**Crystals of space group P-3m1 that contain rhodium and their calculated entropy at 298 K, shear modulus, formation energy and heat capacity at 300 K**

The table below lists the entropy at 298 K, shear modulus, formation energy and heat capacity at 300 K of 8 crystals of space group P-3m1 that contain rhodium, all calculated with PBEsol in VASP.

| crystal | entropy at 298 K (J/(K·mol of atoms)) | shear modulus (GPa) | formation energy (eV/atom) | isobaric heat capacity at 300 K (J/(K·mol of atoms)) |
|---|---|---|---|---|
| Sc3Au2Rh | 41.7 | 36.74 | -0.843 | 24.8 |
| Sc3AuRh2 | 38.0 | 40.65 | -0.884 | 24.6 |
| Al3Co2Rh | 22.9 | 114.50 | -0.761 | 22.3 |
| Be2AlRh3 | 22.8 | 116.11 | -0.779 | 21.7 |
| BeAl2Rh3 | 23.6 | 119.51 | -0.956 | 22.1 |
| Al3RhRu2 | 24.9 | 122.12 | -0.813 | 22.7 |
| Al3Rh2Ru | 24.1 | 127.22 | -0.992 | 22.4 |
| RhRu | 29.0 | 154.14 | -0.012 | 24.1 |

The formation energy ranges from -0.992 eV/atom for Al3Rh2Ru up to -0.012 eV/atom for RhRu. For these crystals, the formation energy does not rise or fall in any regular way with the entropy at 298 K.